The mean nearest-neighbour distance and formation energy given here for 17 crystals that contain manganese are computed values. They come from PBEsol calculations carried out with Quantum ESPRESSO 7.5. Unlike the other columns, the mean atomic mass is not computed. It is fixed by the composition.

| crystal | structure | mean atomic mass (u) | mean nearest-neighbour distance (Å) | formation energy (eV/atom) |
|---|---|---|---|---|
| Mn2Pd5Pt | P4/mmm | 105 | 2.725 | -0.22 |
| MnPtSb | P4_2/mmc | 124 | 2.692 | -0.13 |
| MnNiPdPt | Pmmm | 104 | 2.633 | -0.21 |
| ZrVMn | Imma | 66 | 2.622 | -0.20 |
| Mn2NiPtSb2 | P-62m | 101 | 2.600 | 0.03 |
| MnNiRhGe | F-43m | 72 | 2.546 | -0.28 |
| MnFeCo3Ni3 | R-3m | 58 | 2.460 | -0.01 |
| Mn2FeCoNi12 | I4/mmm | 58 | 2.452 | -0.06 |
| MnFe2CoNi4 | Pmmm | 58 | 2.441 | -0.02 |
| Mn8Cr | I4/mmm | 55 | 2.381 | 0.07 |
| Mn2ZnS4 | spinel | 43 | 2.287 | -0.67 |
| MnFeCo6Si8 | R3 | 43 | 2.281 | -0.65 |
| Mn6AlAuC2 | P4/mmm | 58 | 2.057 | -0.13 |
| SrCaMn2O6 | P4/mmm | 33 | 2.030 | -2.33 |
| MgMn4O8 | R-3m | 29 | 1.922 | -1.87 |
| TiMnO3 | R3c | 30 | 1.909 | -2.45 |
| V2MnCoO7 | C2 | 30 | 1.775 | -1.93 |

The mean atomic mass generally increases with the mean nearest-neighbour distance. This holds for most, though not necessarily all, of the crystals. Mn8Cr and Mn6AlAuC2 run against this trend. Mn8Cr has the larger mean nearest-neighbour distance (2.381 Å against 2.057 Å). Yet its mean atomic mass is lower, at 55 u against 58 u. The mean nearest-neighbour distance of Mn2Pd5Pt is the largest in this set, at 2.725 Å. At the other end, V2MnCoO7 has a mean nearest-neighbour distance of 1.775 Å.